Electronic permittivity, density, elastic constant C44 and volume per atom calculated for crystals of three elements

For 10 crystals of three elements we calculated the electronic permittivity, density, elastic constant C44 and volume per atom with PBEsol, using VASP 6.6.1. The results are collected in the table below.

| crystal | electronic relative permittivity | density (g/cm³) | C44 (GPa) | volume per atom (Å³) |
|---|---|---|---|---|
| Ce2SnO6 (P-3m1) | 7.59 | 7.3 | 101.6 | 12.47 |
| PbSb2O6 (P-31m) | 4.51 | 6.9 | 40.5 | 14.69 |
| Tl2IBr (P4/mmm) | 5.96 | 6.7 | 2.8 | 38.36 |
| Sr2SiO4 (I4/mmm) | 3.85 | 5.3 | 74.5 | 11.93 |
| ZnGa2S4 (I-4) | 6.25 | 3.9 | 42.6 | 20.36 |
| KLi2Sb (Heusler) | 8.29 | 3.2 | 12.2 | 22.64 |
| Mg3Se2S (I-4m2) | 4.54 | 2.9 | 23.7 | 24.88 |
| K2PdCl4 (P4/mmm) | 2.82 | 2.7 | 7.5 | 28.56 |
| Li4AsH (I4_1/a) | 7.47 | 1.9 | 20.0 | 14.80 |
| Na3NbS4 (P-43m) | 2.37 | 1.5 | 1.1 | 40.31 |

The highest elastic constant C44 in the table is that of Ce2SnO6 (101.6 GPa), and the lowest is that of Na3NbS4 (1.1 GPa). Crystals with a higher elastic constant C44 generally have a smaller volume per atom. The comparison of Ce2SnO6 with Sr2SiO4 runs counter to this trend. Although Ce2SnO6 has the higher elastic constant C44 of the two (101.6 GPa against 74.5 GPa), its volume per atom is larger (12.47 Å³ against 11.93 Å³). Separating the table into the 3 crystals that contain oxygen and the others gives mean elastic constants C44 of 72.2 GPa and 15.7 GPa respectively.